Table of maximum atomic spin moment and band gap for crystals of space group R-3c

Values of maximum atomic spin moment and band gap for 9 crystals of space group R-3c follow. They were calculated with HSE06 in VASP 6.6.1. Before these calculations, each structure was relaxed with r2SCAN. Unlike the other columns, the mean atomic mass is taken from the formula.

| crystal | max. spin moment of an atom (μB) | band gap (eV) | mean atomic mass (u) |
|---|---|---|---|
| MnCO3 | 4.61 | 5.32 | 23 |
| CrF3 | 2.89 | 4.56 | 27 |
| Cr2O3 | 2.84 | 4.48 | 30 |
| LaCrO3 | 2.79 | 4.47 | 48 |
| CrBO3 | 2.93 | 4.10 | 22 |
| Fe2O3 | 4.26 | 2.25 | 32 |
| LaCrS3 | 3.00 | 1.41 | 57 |
| LaCrSe3 | 3.16 | 0.74 | 86 |
| LaMnO3 | 3.89 | 0.00 | 48 |

MnCO3 has the largest maximum atomic spin moment (4.61 μB), LaCrO3 the smallest maximum atomic spin moment (2.79 μB). Across the table, maximum atomic spin moment and band gap vary without a clear relation. The mean maximum atomic spin moment is 2.94 μB among the 6 crystals that contain chromium and 4.25 μB among the others.